This table covers 6 crystals that contain fluorine. Its columns give the maximum atomic spin moment and density. The numbers come from WC calculations run in SIESTA.

```
crystal   structure  max. spin moment of an atom (μB)  density (g/cm³)
Cu2F3          R-3c                             0.401             5.27
VTeF2        P4/mmm                             1.559             4.66
NiF2         rutile                             1.587             4.89
Rb2KVF6       Fm-3m                             1.814             3.60
HfVF6         Fm-3m                             2.683             4.36
Rb2KFeF6      Fm-3m                             4.128             3.63
```

Now compare the maximum atomic spin moment with the density. Crystals with a larger maximum atomic spin moment mostly have a lower density. This is a tendency, not a strict rule. Not every crystal follows this trend. Compare NiF2 with VTeF2. NiF2 has the larger maximum atomic spin moment of the two, 1.587 μB against 1.559 μB. Yet its density is higher, 4.89 g/cm³ against 4.66 g/cm³. Let us start with the density. Cu2F3 has the highest density in the table, at 5.27 g/cm³. Rb2KVF6 has the lowest, at 3.60 g/cm³.